# Band gap and volume per atom of crystals of space group C2

For 18 crystals of space group C2, the band gap and volume per atom were calculated with r2SCAN in the unnamed code, and the results are collected in the table. Unlike the other columns, the mean atomic mass is not calculated but taken from the formula of each crystal.

\begin{tabular}{lrrr}
\hline
crystal & band gap (eV) & mean atomic mass (u) & volume per atom (Å³) \\
\hline
Si2CO6 & 7.128 & 18.24 & 10.2 \\
YSc2AlSi4O14 & 4.729 & 24.64 & 11.4 \\
B3BiO6 & 4.420 & 33.74 & 11.4 \\
Li2TaNbO6 & 4.250 & 38.37 & 12.0 \\
Ta2Mo8Si3Ge3 & 0.000 & 89.48 & 15.0 \\
Lu4SO5 & 4.112 & 81.19 & 15.2 \\
YScF6 & 6.492 & 30.98 & 18.5 \\
AlGaCu2Se2S2 & 1.339 & 55.73 & 20.0 \\
Li2Ga2Se3S & 2.889 & 52.79 & 22.5 \\
InCuSeS & 0.000 & 72.35 & 22.9 \\
Si4Se7S & 2.873 & 58.10 & 26.0 \\
In9Pb & 0.000 & 124.06 & 27.0 \\
KAgSb2S4 & 1.190 & 64.84 & 27.6 \\
Ge4Se7S & 2.049 & 72.95 & 27.7 \\
MgGa2Te2Se2 & 1.991 & 82.41 & 29.1 \\
Sn2Se3S & 1.817 & 84.40 & 31.7 \\
Sn4Se7S & 1.755 & 88.31 & 32.1 \\
Mg2ZnCd2HgTe6 & 1.363 & 108.75 & 33.6 \\
\hline
\end{tabular}

As a rule, the crystals with the larger volume per atom are also those whose mean atomic mass is higher. One counterexample is KAgSb2S4, whose volume per atom of 27.6 Å³ is larger than that of Ta2Mo8Si3Ge3 (15.0 Å³), although its mean atomic mass, 64.84 u, is lower than the 89.48 u of Ta2Mo8Si3Ge3.

Among these crystals, the volume per atom is largest for Mg2ZnCd2HgTe6 and smallest for Si2CO6, at 33.6 Å³ and 10.2 Å³ respectively. A steady rise in volume per atom is seen in Si4Se7S 26.0 Å³, Ge4Se7S 27.7 Å³, Sn4Se7S 32.1 Å³, where one element moves down its group and the rest stays unchanged. Taking the 5 crystals that contain oxygen as a group, their mean volume per atom is 12.0 Å³. The remaining crystals average 25.7 Å³.